Below are the mean nearest-neighbour distance and density of states near the Fermi level of 12 crystals that contain copper. All values were calculated with PBE, using CP2K.

```
crystal	structure	mean nearest-neighbour distance (Å)	DOS within 0.2 eV of the Fermi level (states/eV per atom)
MnCu2SnS4	I-42m	2.36	0.1
AlCuPt2	P4/mmm	2.67	0.2
Cu3Ag3Sn2	R3m	2.77	0.2
Zn4Cu2AuPt	Pmmm	2.66	0.3
InCu2Au	F-43m	2.76	0.3
AlCu	P3m1	2.58	0.3
Al4CuAg	Cmmm	2.56	0.3
AlCu	P4/mmm	2.60	0.3
Cu3Ge	Cu3Au type	2.65	0.3
AlCu	CsCl type	2.60	0.3
CuAgSn2	P-3m1	2.75	0.4
Al2CuPd	P-3m1	2.54	0.5
```

For these crystals, the mean nearest-neighbour distance gives no clear indication of the density of states near the Fermi level. The largest mean nearest-neighbour distance belongs to Cu3Ag3Sn2 (2.77 Å), the smallest mean nearest-neighbour distance to MnCu2SnS4 (2.36 Å).